The following table gives calculated distance to the site's neighbours, change in volume per atom and density of states near the Fermi level for 9 point defects in crystals that contain silver. The calculations used PBEsol and were carried out with GPAW 26.7.0.

```
crystal     crystal structure                                           defect  mean distance to neighbours (Å)  change in volume (%)  DOS within 0.4 eV of the Fermi level (states/eV per atom)
MgAg                     R-3m                                           25% Zn                           2.9021                  -4.5                                                        0.3
InAg2Sn                P4/mmm                                           25% Al                           2.9676                  -2.6                                                        0.3
Zr2Ag                  I4/mmm                                           20% In                           3.0612                   0.3                                                        0.9
AgAu                  WC type                                         12.5% Cd                           2.8934                   0.6                                                        0.3
Zr3Ag                  P4/mmm  16.7% Sc, −1% biaxial strain in the (001) plane                           3.0685                   0.7                                                        1.3
Al6CoCu2Ag               P3m1                       Pt-doped, cell of 30 atoms                           2.6724                   1.0                                                        0.2
In2Ag                  I4/mcm                                         12.5% Cd                           2.9601                   1.2                                                        0.4
In4Ag3Sb                   Pm                                         16.7% Pb                           3.1314                   5.1                                                        0.4
Cu3Ag                  P4/mmm  16.7% Au, −2% biaxial strain in the (001) plane                           2.6688                   5.8                                                        0.3
```

In this table, the distance to the site's neighbours and the change in volume per atom show no clear relation. Pt-doped Al6CoCu2Ag and Cu3Ag with 16.7% Au have nearly the same distance to the site's neighbours (2.6724 Å and 2.6688 Å) but clearly different values of the change in volume per atom (1.0 % and 5.8 %). Of the crystals listed, Cu3Ag with 16.7% Au has the largest change in volume per atom (5.8 %) and MgAg with 25% Zn the smallest (-4.5 %).